### Films with (100) faces: calculated mean nearest-neighbour distance, density of states near the Fermi level and surface energy

The mean nearest-neighbour distance, density of states near the Fermi level and surface energy in this table belong to 10 films with (100) faces and result from calculations with PBEsol in VASP.

<table>
<tr><th>crystal</th><th>crystal structure</th><th>film</th><th>mean nearest-neighbour distance (Å)</th><th>DOS within 0.2 eV of the Fermi level (states/eV per atom)</th><th>surface energy (J/m²)</th></tr>
<tr><td>SnSb(100)</td><td>I-4m2</td><td>8.9 Å</td><td>2.997</td><td>0.505</td><td>0.4</td></tr>
<tr><td>Ru2AsP(100)</td><td>Pmn2_1</td><td>6.4 Å</td><td>2.315</td><td>0.844</td><td>1.7</td></tr>
<tr><td>NbO2(100)</td><td>C2/m</td><td>12.2 Å</td><td>1.913</td><td>0.407</td><td>1.4</td></tr>
<tr><td>Pd2SiGe(100)</td><td>Pmn2_1</td><td>5.2 Å</td><td>2.408</td><td>0.379</td><td>1.4</td></tr>
<tr><td>Pt2SiGe(100)</td><td>Pmma</td><td>7.4 Å</td><td>2.456</td><td>0.267</td><td>0.8</td></tr>
<tr><td>Zr4CuAg(100)</td><td>C2/m</td><td>11.4 Å</td><td>2.825</td><td>1.435</td><td>2.4</td></tr>
<tr><td>TiGaSb(100)</td><td>Fdd2</td><td>5.3 Å</td><td>2.597</td><td>0.791</td><td>0.9</td></tr>
<tr><td>Ni4Pd(100)</td><td>C2/m</td><td>10.8 Å</td><td>2.408</td><td>1.692</td><td>2.3</td></tr>
<tr><td>VO2(100)</td><td>rutile</td><td>6.8 Å</td><td>1.826</td><td>0.429</td><td>0.8</td></tr>
<tr><td>Ni5Pd2(100)</td><td>C2/m</td><td>12.0 Å</td><td>2.469</td><td>1.650</td><td>2.5</td></tr>
</table>

You can see a tendency for the surface energy to be higher where the density of states near the Fermi level is higher. SnSb(100) and Pd2SiGe(100) go against the tendency. The density of states near the Fermi level of SnSb(100) is higher (0.505 states/eV per atom, compared with 0.379 states/eV per atom), and still its surface energy is lower: 0.4 J/m² compared with 1.4 J/m². Split the table into the 3 crystals that contain palladium and the rest. The mean density of states near the Fermi level is 1.240 states/eV per atom in the first group and 0.668 states/eV per atom in the second.